**Computed values of work function and density of states near the Fermi level for films with (001) faces that contain arsenic**

Below are 11 films with (001) faces that contain arsenic with their work function and density of states near the Fermi level. All values are calculated, with PBEsol in VASP.

| crystal | crystal structure | film | work function (eV) | DOS within 0.2 eV of the Fermi level (states/eV per atom) |
|---|---|---|---|---|
| Fe2As(001) | P4/nmm | 11.5 Å | 3.97 | 0.86 |
| Y2Sc3As5(001) | – | 14 Å, Y at the surface | 3.98 | 0.14 |
| Sc3Ti2As5(001) | – | 14 Å, Ti at the surface | 4.14 | 0.58 |
| Ti4ZnAs4Se(001) | I4/mmm | 7.6 Å | 4.15 | 0.95 |
| Lu2Sc3As5(001) | – | 14 Å, Lu at the surface | 4.16 | 0.14 |
| Sn9As2(001) | – | 9 Å, As at the surface | 4.31 | 0.63 |
| ScAs(001) | – | 14 Å, Sc at the surface | 4.36 | 0.14 |
| LuNi4As2(001) | P4_2/mnm | 3.7 Å | 4.46 | 0.82 |
| MnGaFeAs(001) | P2_1 | 4.7 Å | 4.52 | 0.57 |
| Al2GaAs3(001) | Immm | 11.2 Å | 4.71 | 0.39 |
| NiAs2(001) | Pnnm | 3.6 Å | 5.14 | 0.76 |

In this table the largest work function belongs to NiAs2(001), with 5.14 eV, and the smallest work function to Fe2As(001), with 3.97 eV. The work function and the density of states near the Fermi level do not appear to be related in any clear way here.